**Point defects in crystals that contain scandium: calculated maximum gap near the Fermi level, defect formation energy and maximum atomic spin moment**

Calculated values of the maximum gap near the Fermi level, defect formation energy and maximum atomic spin moment are reported here for 10 point defects in crystals that contain scandium. All calculations were carried out in VASP at the r2SCAN level.

```json
[
  {"crystal": "Y2ScAlO6", "crystal structure": "R3", "defect": "Y vacancy (site 2 of 2), cell of 39 atoms", "max. gap near the Fermi level (eV)": 4.8, "defect formation energy (eV)": 13.35, "max. spin moment of an atom (μB)": 0.569},
  {"crystal": "Ba2ScTaO6", "crystal structure": "P4/mmm", "defect": "Ba vacancy, cell of 29 atoms", "max. gap near the Fermi level (eV)": 1.6, "defect formation energy (eV)": 9.11, "max. spin moment of an atom (μB)": 0.301},
  {"crystal": "Sc2AlGaO6", "crystal structure": "R3", "defect": "Sc vacancy (site 1 of 2), cell of 39 atoms", "max. gap near the Fermi level (eV)": 4.1, "defect formation energy (eV)": 13.31, "max. spin moment of an atom (μB)": 0.581},
  {"crystal": "Sc3AlIn2N6", "crystal structure": "P31m", "defect": "N interstitial, cell of 37 atoms", "max. gap near the Fermi level (eV)": 0.7, "defect formation energy (eV)": 3.36, "max. spin moment of an atom (μB)": 0.320},
  {"crystal": "Cs2ScCoBr6", "crystal structure": "P-3m1", "defect": "Br vacancy, cell of 29 atoms", "max. gap near the Fermi level (eV)": 0.8, "defect formation energy (eV)": 3.68, "max. spin moment of an atom (μB)": 1.972},
  {"crystal": "ScInN2", "crystal structure": "Cm", "defect": "N interstitial, cell of 37 atoms", "max. gap near the Fermi level (eV)": 0.7, "defect formation energy (eV)": 2.69, "max. spin moment of an atom (μB)": 0.277},
  {"crystal": "ScAlO3", "crystal structure": "R32", "defect": "Al vacancy, cell of 39 atoms", "max. gap near the Fermi level (eV)": 4.3, "defect formation energy (eV)": 12.65, "max. spin moment of an atom (μB)": 0.591},
  {"crystal": "Sc3AlN4", "crystal structure": "P-43m", "defect": "N vacancy, cell of 31 atoms", "max. gap near the Fermi level (eV)": 0.7, "defect formation energy (eV)": 4.40, "max. spin moment of an atom (μB)": 0.096},
  {"crystal": "ScHfTaO6", "crystal structure": "P4_2nm", "defect": "Ta vacancy, cell of 35 atoms", "max. gap near the Fermi level (eV)": 2.5, "defect formation energy (eV)": 18.98, "max. spin moment of an atom (μB)": 0.974},
  {"crystal": "YScInN3", "crystal structure": "P3m1", "defect": "Y vacancy, cell of 23 atoms", "max. gap near the Fermi level (eV)": 1.4, "defect formation energy (eV)": 9.01, "max. spin moment of an atom (μB)": 0.342}
]
```

For the 5 entries that contain oxygen, the mean maximum gap near the Fermi level comes to 3.5 eV. The other entries give a mean of 0.9 eV. A tendency is seen for the maximum gap near the Fermi level to rise with the defect formation energy: a higher defect formation energy mostly goes with a larger maximum gap near the Fermi level. This tendency is not followed by the Ta vacancy in ScHfTaO6 and the Al vacancy in ScAlO3. Although the Ta vacancy in ScHfTaO6 has the higher defect formation energy (18.98 eV, compared with 12.65 eV for the Al vacancy in ScAlO3), its maximum gap near the Fermi level of 2.5 eV is smaller than the 4.3 eV of the Al vacancy in ScAlO3. All defects are neutral. Their energies are given for atoms exchanged with the pure elements.